Calculations with rev-vdW-DF2 in VASP were performed for 6 films that contain zinc, and the resulting minimum direct gap, ionisation energy and electron affinity are collected in the table below. Relaxation of the crystal structures had been carried out with PBEsol in advance.

| crystal | crystal structure | film | minimum direct gap (eV) | ionisation energy (eV) | electron affinity (eV) |
|---|---|---|---|---|---|
| ZnO(100) | – | 11 Å, Zn at the surface | 1.01 | 5.9 | 4.9 |
| Zn3CdO4(100) | – | 11 Å, Cd at the surface | 0.68 | 5.8 | 5.1 |
| ZnSe(110) | zinc blende | 13.9 Å | 1.61 | 5.8 | 4.2 |
| ZnSnP2(110) | I-42d | 4.0 Å | 1.47 | 5.5 | 4.4 |
| ZnTe(10-10) | wurtzite | 14.8 Å | 1.53 | 5.3 | 3.7 |
| MgZnO2(10-10) | R-3m | 5.2 Å | 0.60 | 4.2 | 3.6 |

The ionisation energy ranges from 4.2 eV for MgZnO2(10-10) to 5.9 eV for ZnO(100). For most entries, a larger electron affinity is accompanied by a higher ionisation energy. Zn3CdO4(100) and ZnO(100) run against this tendency. Although Zn3CdO4(100) has the larger electron affinity (5.1 eV, compared with 4.9 eV for ZnO(100)), its ionisation energy of 5.8 eV is lower than the 5.9 eV of ZnO(100).